### Point defects in crystals that contain oxygen: change in volume per atom and distance to the site's neighbours

Listed are 18 point defects in crystals that contain oxygen together with their change in volume per atom and distance to the site's neighbours. The numbers come from calculations with SevenNet-l3i5, run in SevenNet.

```
crystal	crystal structure	defect	change in volume (%)	mean distance to neighbours (Å)
Ba3Sr3Pb2O2	P-4m2	8.33% Ca	-0.51	2.46
LaCeO2	R-3m	Y-doped, cell of 28 atoms	-1.34	2.45
Mg7ZnO8	P2/m	6.25% Cl	5.25	2.34
KTaO3	P4/mmm	Cl-doped, −1% biaxial strain in the (001) plane, cell of 30 atoms	3.25	2.31
Cs2Al2As2O7	Imm2	Cl-doped, cell of 26 atoms	5.69	2.29
CaLa2SnO6	R-3	Bi-doped, cell of 40 atoms	3.44	2.26
Zr3HfO8	Pmm2	6.25% F	0.55	2.19
Al2CO	P-6m2	Ti-doped, cell of 32 atoms	1.83	2.09
CaCu2O3	Pmmn	Li-doped, cell of 24 atoms	-1.28	2.07
Si3GeO8	Cmmm	Ag-doped, cell of 24 atoms	6.99	2.04
Ti3MnO8	P6_3mc	Ta-doped, cell of 24 atoms	4.73	2.01
LaFeBi2O6	R3	Ge-doped, cell of 30 atoms	-3.99	2.00
PtRuO4	Cmmm	N-doped, cell of 24 atoms	0.50	1.95
Mg2SiO4	spinel	Ga-doped, cell of 28 atoms	3.20	1.89
LaCuO2	R-3m	Zn-doped, cell of 32 atoms	0.16	1.80
LaCO	C2/m	As-doped, cell of 24 atoms	4.03	1.70
Si2CO6	C2	16.7% B	0.41	1.47
CsO	Immm	N-doped, cell of 32 atoms	1.36	1.32
```

In this table the distance to the site's neighbours and the change in volume per atom show no clear relation to each other. Of all entries, Ag-doped Si3GeO8 has the largest change in volume per atom (6.99 %) and Ge-doped LaFeBi2O6 has the smallest change in volume per atom (-3.99 %).